### Ionisation energy, electron affinity, surface energy and minimum direct gap of films with (100) faces that contain oxygen

For 10 films with (100) faces that contain oxygen, the table reports the ionisation energy, electron affinity, surface energy and minimum direct gap. These are calculated values: VASP was used with HSE06 throughout.

```json
[
  {"crystal": "Ta2ZnO6(100)", "crystal structure": "P4_2/mnm", "film": "9.5 Å", "ionisation energy (eV)": 8.835, "electron affinity (eV)": 3.9, "surface energy (J/m²)": 0.9, "minimum direct gap (eV)": 5.1},
  {"crystal": "ScZrTaO6(100)", "crystal structure": "P4_2nm", "film": "9.6 Å", "ionisation energy (eV)": 8.797, "electron affinity (eV)": 3.6, "surface energy (J/m²)": 1.2, "minimum direct gap (eV)": 5.2},
  {"crystal": "ScHfTaO6(100)", "crystal structure": "P4_2nm", "film": "9.6 Å", "ionisation energy (eV)": 8.865, "electron affinity (eV)": 3.6, "surface energy (J/m²)": 1.2, "minimum direct gap (eV)": 5.3},
  {"crystal": "Ca2SnO4(100)", "crystal structure": "Pbam", "film": "14.3 Å", "ionisation energy (eV)": 6.565, "electron affinity (eV)": 3.5, "surface energy (J/m²)": 1.7, "minimum direct gap (eV)": 3.1},
  {"crystal": "TeO2(100)", "crystal structure": "P2_12_12_1", "film": "10.7 Å", "ionisation energy (eV)": 7.433, "electron affinity (eV)": 3.5, "surface energy (J/m²)": 0.6, "minimum direct gap (eV)": 4.1},
  {"crystal": "SiO2(100)", "crystal structure": "rutile", "film": "8.4 Å", "ionisation energy (eV)": 10.030, "electron affinity (eV)": 3.2, "surface energy (J/m²)": 1.2, "minimum direct gap (eV)": 6.8},
  {"crystal": "Sr2ZnCu2S2O2(100)", "crystal structure": "I4/mmm", "film": "7.9 Å", "ionisation energy (eV)": 4.743, "electron affinity (eV)": 2.9, "surface energy (J/m²)": 0.8, "minimum direct gap (eV)": 1.9},
  {"crystal": "LaZnPO(100)", "crystal structure": "P4/nmm", "film": "12.0 Å", "ionisation energy (eV)": 4.171, "electron affinity (eV)": 2.2, "surface energy (J/m²)": 0.9, "minimum direct gap (eV)": 2.0},
  {"crystal": "LaBiTeO2(100)", "crystal structure": "I4mm", "film": "8.1 Å", "ionisation energy (eV)": 4.191, "electron affinity (eV)": 2.1, "surface energy (J/m²)": 0.7, "minimum direct gap (eV)": 2.1},
  {"crystal": "SrO2(100)", "crystal structure": "Cmcm", "film": "12.9 Å", "ionisation energy (eV)": 5.058, "electron affinity (eV)": 1.1, "surface energy (J/m²)": 0.4, "minimum direct gap (eV)": 4.0}
]
```

SiO2(100) has the largest minimum direct gap in this set, 6.8 eV, while Sr2ZnCu2S2O2(100) has the smallest, 1.9 eV. As a general tendency, the ionisation energy is higher where the minimum direct gap is larger. Compare ScZrTaO6(100) with Ta2ZnO6(100). Although ScZrTaO6(100) has the larger minimum direct gap (5.2 eV, against 5.1 eV for Ta2ZnO6(100)), its ionisation energy of 8.797 eV is lower than the 8.835 eV of Ta2ZnO6(100). The 3 crystals that contain tantalum have a mean minimum direct gap of 5.2 eV, and the others one of 3.4 eV.